Calculated volume per atom, Debye temperature and Young's modulus for 13 crystals of 5 elements are tabulated here. Method: SevenNet-l3i5+D3(BJ), program: SevenNet 0.13.0.

| crystal | structure | volume per atom (Å³) | elastic Debye temperature (K) | Young's modulus (GPa) |
|---|---|---|---|---|
| ZrHfSiGeO8 | I-4 | 10.2 | 558 | 236 |
| LaYScAlO6 | R3 | 12.4 | 507 | 172 |
| BaSrHfTiO6 | Pmm2 | 13.5 | 502 | 221 |
| ScTaNbAlO8 | Cm | 13.0 | 471 | 150 |
| RbHf2AlSO5 | Pmmm | 16.3 | 447 | 177 |
| RbHf2AlS4O2 | Cmmm | 20.4 | 353 | 112 |
| BaGaBH2O3 | P6_3/m | 12.3 | 333 | 64 |
| Na2InH4O4F | P4/nmm | 12.4 | 300 | 32 |
| Zn2AlAgS2O2 | Fmm2 | 15.9 | 288 | 60 |
| Mg7ZnTeSeS6 | Cm | 23.5 | 281 | 44 |
| AlGa2InSbAs3 | Cm | 25.9 | 246 | 63 |
| Cs2CdSeSO6 | R3m | 18.5 | 232 | 42 |
| Al5GaIn2Sb4As4 | P1 | 27.5 | 193 | 38 |

- The Young's modulus is highest for ZrHfSiGeO8 and lowest for Na2InH4O4F, at 236 GPa and 32 GPa.
- Where the Debye temperature is higher, the Young's modulus is higher in most cases.
- Not every pair follows this. For Na2InH4O4F the Debye temperature is 300 K, for AlGa2InSbAs3 it is 246 K, yet the Young's modulus of Na2InH4O4F, at 32 GPa, is lower than the 63 GPa of AlGa2InSbAs3.
- Averaged over the 4 crystals that contain hafnium, the Young's modulus is 186 GPa, against 74 GPa for the remaining ones.